Calculations with PBEsol in GPAW gave the maximum atomic spin moment, maximum gap near the Fermi level and distance to the site's neighbours shown here for 10 point defects in crystals that contain sulfur.

```
crystal,crystal structure,defect,max. spin moment of an atom (μB),max. gap near the Fermi level (eV),mean distance to neighbours (Å)
GaS,–,"Cd-doped, sheet, cell of 36 atoms",0.10,1.87,2.52
SiS2,I-42d,"Li-doped, cell of 24 atoms",0.25,1.27,2.52
MnS,R-3m,"Ag-doped, cell of 28 atoms",3.94,0.28,2.64
BaCa2S3,P-3m1,"As-doped, cell of 24 atoms",0.25,0.99,2.94
K6ZnS4,P6_3mc,12.5% As,0.26,1.25,2.47
CdS,wurtzite,"Bi-doped, cell of 36 atoms",0.19,0.22,2.79
MoS2,–,"P-doped, sheet, cell of 36 atoms",0.14,1.52,2.38
NbCu3S4,P-43m,"Pb-doped, cell of 32 atoms",0.21,0.88,2.92
AlS,–,"Cd-doped, sheet, cell of 36 atoms",0.09,1.45,2.55
MnZnS2,P3m1,"Sn-doped, cell of 36 atoms",4.20,0.32,2.69
```

The maximum gap near the Fermi level is largest for Cd-doped GaS (1.87 eV) and smallest for Bi-doped CdS (0.22 eV). Crystals with a larger maximum gap near the Fermi level tend to have a smaller distance to the site's neighbours. The tendency does not hold in every case. Compare As-doped BaCa2S3 and Ag-doped MnS: the former has the larger maximum gap near the Fermi level (0.99 eV against 0.28 eV), but its distance to the site's neighbours is larger (2.94 Å against 2.64 Å). A further exception is Cd-doped AlS: its maximum gap near the Fermi level is larger than that of K6ZnS4 with 12.5% As (1.45 eV against 1.25 eV), yet its distance to the site's neighbours is larger (2.55 Å against 2.47 Å).